The table lists 7 crystals of space group Pmm2 that contain cobalt together with their volume per atom, formation energy and density, as calculated with PBEsol in GPAW. The mean atomic mass is not a calculated result. It follows directly from the formula.

```json
[
  {"crystal": "Co3Ir", "volume per atom (Å³)": 11.5, "formation energy (eV/atom)": 0.0199, "mean atomic mass (u)": 92.25, "density (g/cm³)": 13.4},
  {"crystal": "TaNb3Co12", "volume per atom (Å³)": 11.6, "formation energy (eV/atom)": -0.2374, "mean atomic mass (u)": 72.93, "density (g/cm³)": 10.5},
  {"crystal": "Co2NiRh", "volume per atom (Å³)": 11.5, "formation energy (eV/atom)": 0.0362, "mean atomic mass (u)": 69.87, "density (g/cm³)": 10.1},
  {"crystal": "CoCu", "volume per atom (Å³)": 10.9, "formation energy (eV/atom)": 0.1507, "mean atomic mass (u)": 61.24, "density (g/cm³)": 9.3},
  {"crystal": "CoNiSiGe", "volume per atom (Å³)": 11.9, "formation energy (eV/atom)": -0.3662, "mean atomic mass (u)": 54.59, "density (g/cm³)": 7.6},
  {"crystal": "Co2Ni2AsP3", "volume per atom (Å³)": 12.3, "formation energy (eV/atom)": -0.4721, "mean atomic mass (u)": 50.39, "density (g/cm³)": 6.8},
  {"crystal": "TiAlCoCu", "volume per atom (Å³)": 12.8, "formation energy (eV/atom)": -0.2194, "mean atomic mass (u)": 49.33, "density (g/cm³)": 6.4}
]
```

The volume per atom is largest for TiAlCoCu and smallest for CoCu, with values of 12.8 Å³ and 10.9 Å³. As a rough rule here, the larger the volume per atom, the lower the formation energy. TiAlCoCu and CoNiSiGe go against this. The volume per atom of TiAlCoCu is larger (12.8 Å³ versus 11.9 Å³), but its formation energy, -0.2194 eV/atom, is higher than the -0.3662 eV/atom of CoNiSiGe.